The volume per atom and density reported here for 14 crystals that contain tellurium are calculated values. I obtained them with PET-OMat-S, as implemented in UPET 0.3.1, and list them in the table. Unlike the other columns, the mean atomic mass is not a result of the calculations but is fixed by the formula.

| crystal | mean atomic mass (u) | volume per atom (Å³) | density (g/cm³) |
|---|---|---|---|
| Mn3TeO6 (R-3) | 38.84 | 12.7 | 5.1 |
| VTeO4 (P2_1/c) | 40.42 | 13.3 | 5.1 |
| P2Te2O9 (Cc) | 35.47 | 13.9 | 4.2 |
| Au6TeSCl2 (C2) | 141.24 | 24.0 | 9.8 |
| CdCu2PbTeS3 (Cm) | 83.81 | 24.7 | 5.6 |
| NbTeS (F-43m) | 84.19 | 24.9 | 5.6 |
| Ge4Te2SeS (Pmm2) | 82.09 | 25.4 | 5.4 |
| Ge5Te4S (Cm) | 90.56 | 27.1 | 5.6 |
| MgCdTe2 (P-6m2) | 97.98 | 28.0 | 5.8 |
| Ge3Sn2Te5 (C2/m) | 109.33 | 29.4 | 6.2 |
| Mg4Te3S (P-4m2) | 64.01 | 31.2 | 3.4 |
| GeBiSbTe4 (P2) | 130.54 | 34.4 | 6.3 |
| Cd4HgTe5 (Imm2) | 128.82 | 36.5 | 5.9 |
| PbBi2Te4 (I-4m2) | 162.22 | 37.2 | 7.2 |

On the whole, the volume per atom rises with the mean atomic mass: where the mean atomic mass is higher, the volume per atom is mostly larger too. The trend breaks down for Au6TeSCl2 relative to Mg4Te3S. Its mean atomic mass is higher, at 141.24 u against 64.01 u, but its volume per atom is smaller, at 24.0 Å³ against 31.2 Å³.